Crystals of space group R3m: band gaps

The table lists the band gaps of 15 crystals of space group R3m, calculated with mBJ in VASP. Each structure was first relaxed with PBEsol. The mean atomic mass follows directly from the formula.

<table>
<tr><th>crystal</th><th>mean atomic mass (u)</th><th>band gap (eV)</th></tr>
<tr><td>MgAlInO4</td><td>33</td><td>4.61</td></tr>
<tr><td>MgSnO3</td><td>38</td><td>2.59</td></tr>
<tr><td>K2TaNbO6</td><td>45</td><td>3.10</td></tr>
<tr><td>ScAgO2</td><td>46</td><td>3.01</td></tr>
<tr><td>Mg4Zn4Se3S5</td><td>47</td><td>3.35</td></tr>
<tr><td>CaHfO2F2</td><td>48</td><td>6.35</td></tr>
<tr><td>ScAgS2</td><td>54</td><td>1.93</td></tr>
<tr><td>Al4SbAs3</td><td>57</td><td>1.30</td></tr>
<tr><td>GaBAs2</td><td>58</td><td>0.79</td></tr>
<tr><td>ScAgPt3O8</td><td>67</td><td>1.62</td></tr>
<tr><td>ScAgSe2</td><td>78</td><td>1.43</td></tr>
<tr><td>Cd5Se2S3</td><td>82</td><td>2.12</td></tr>
<tr><td>ZnPbSeS</td><td>96</td><td>0.74</td></tr>
<tr><td>ScAgTe2</td><td>102</td><td>0.68</td></tr>
<tr><td>HgCdTe2</td><td>142</td><td>0.65</td></tr>
</table>

At the extremes of band gap stand CaHfO2F2 with 6.35 eV and HgCdTe2 with 0.65 eV. The band gap mostly falls as the mean atomic mass rises: a higher mean atomic mass tends to come with a smaller band gap. CaHfO2F2 goes against this: its mean atomic mass is higher than that of MgSnO3 (48 u against 38 u), yet its band gap is larger (6.35 eV against 2.59 eV). The same holds for Cd5Se2S3 relative to Al4SbAs3: with 82 u against 57 u, Cd5Se2S3 has the higher mean atomic mass, and its band gap is nevertheless larger, at 2.12 eV against 1.30 eV. Averaged over the 6 crystals that contain oxygen, the band gap is 3.55 eV, against 1.44 eV for the remainder. The band gap drops steadily down the group: ScAgO2 3.01 eV, ScAgS2 1.93 eV, ScAgSe2 1.43 eV, ScAgTe2 0.68 eV. Whether every crystal here can be made is not shown by such calculations, and some exist only on paper.